# Crystals that contain potassium: band gap, mean nearest-neighbour distance and density

Here are 9 crystals that contain potassium. The columns show band gap, mean nearest-neighbour distance and density. These are calculated values. The method is PBE, and the program is VASP. The mean atomic mass is not a calculated result. It follows from the formula.

| crystal | structure | band gap (eV) | mean atomic mass (u) | mean nearest-neighbour distance (Å) | density (g/cm³) |
|---|---|---|---|---|---|
| KCu4As2 | R-3m | 0.00 | 63.3 | 2.60 | 5.674 |
| KLaTi2O6 | Pmm2 | 2.13 | 37.0 | 2.07 | 4.975 |
| KNaLi2I2Cl2 | R3m | 3.43 | 50.1 | 2.92 | 3.000 |
| K2Si2Ge2O7 | P-3m1 | 3.61 | 30.1 | 1.88 | 3.209 |
| KCuTeN2 | P-4m2 | 0.00 | 51.7 | 2.36 | 4.286 |
| RbKHgO2 | I4mm | 2.04 | 71.4 | 2.30 | 4.867 |
| Cs3KTa2Cl12 | P-4m2 | 0.00 | 68.1 | 2.70 | 3.521 |
| KAu4Ge2 | I4/mcm | 0.00 | 138.9 | 2.74 | 10.158 |
| KNa3 | Fm-3m | 0.00 | 27.0 | 3.87 | 1.009 |

Among these crystals, KAu4Ge2 has the highest density. KNa3 has the lowest one. The density and the mean atomic mass tend to rise together. A higher density usually comes with a higher mean atomic mass. Some crystals may not follow. Not every pair fits. KLaTi2O6 has the higher density, 4.975 g/cm³ compared with 3.521 g/cm³ for Cs3KTa2Cl12. Its mean atomic mass, 37.0 u, is lower than the 68.1 u of Cs3KTa2Cl12. Density depends on two things: mean atomic mass and volume per atom. Cs3KTa2Cl12 wins on mass, since its atoms are heavier. It loses on volume, at 32.10 Å³ against 12.34 Å³ for KLaTi2O6. The volume wins, so Cs3KTa2Cl12 is less dense. KCu4As2 and RbKHgO2 likewise go against the tendency. The density of KCu4As2 is 5.674 g/cm³, and that of RbKHgO2 is 4.867 g/cm³. The higher density belongs to KCu4As2. Even so, KCu4As2 has the lower mean atomic mass. Its value is 63.3 u, compared with 71.4 u for RbKHgO2. The atoms of RbKHgO2 are heavier than those of KCu4As2. Still, RbKHgO2 is less dense. Its volume per atom is 24.37 Å³. For KCu4As2 it is 18.53 Å³. Density is mean atomic mass divided by volume per atom. So this difference in volume explains the result.

Not all of these crystals may be possible to make. Calculations of this kind cannot tell. Some are known only on paper.